### Films that contain cobalt and their net spin moment per atom, surface energy and density of states near the Fermi level

The table below gives the net spin moment per atom, surface energy and density of states near the Fermi level of 7 films that contain cobalt. All values come from PBEsol calculations carried out in VASP.

```
crystal        crystal structure   film  net moment per atom (μB)  surface energy (J/m²)  DOS within 0.2 eV of the Fermi level (states/eV per atom)
FeCo2Ni2(100)               C2/m  7.1 Å                     1.512                   2.85                                                       1.20
Fe5CoNi4(110)               P2/m  4.3 Å                     1.822                   2.80                                                       1.09
FeCo(010)                   Cmmm  8.0 Å                     2.215                   2.64                                                       0.99
AlFe3Co2(110)             P4/mmm  5.9 Å                     1.786                   2.42                                                       0.96
CoNiCu(110)                 I4mm  3.5 Å                     0.794                   2.37                                                       1.07
CoPt(11-20)                 R-3m  5.3 Å                     1.156                   2.37                                                       1.29
CoCu2(110)                  C2/m  4.7 Å                     0.583                   2.25                                                       0.98
```

On the whole, the net spin moment per atom grows with the surface energy, although the trend admits exceptions. Compare FeCo2Ni2(100) with FeCo(010). The surface energy of FeCo2Ni2(100) is higher (2.85 J/m² against 2.64 J/m²), while its net spin moment per atom is smaller (1.512 μB against 2.215 μB).

The surface energy spans a range from 2.25 J/m² for CoCu2(110) to 2.85 J/m² for FeCo2Ni2(100). Averaged over the 4 crystals that contain iron, the surface energy is 2.68 J/m². For the rest of the table it is 2.33 J/m².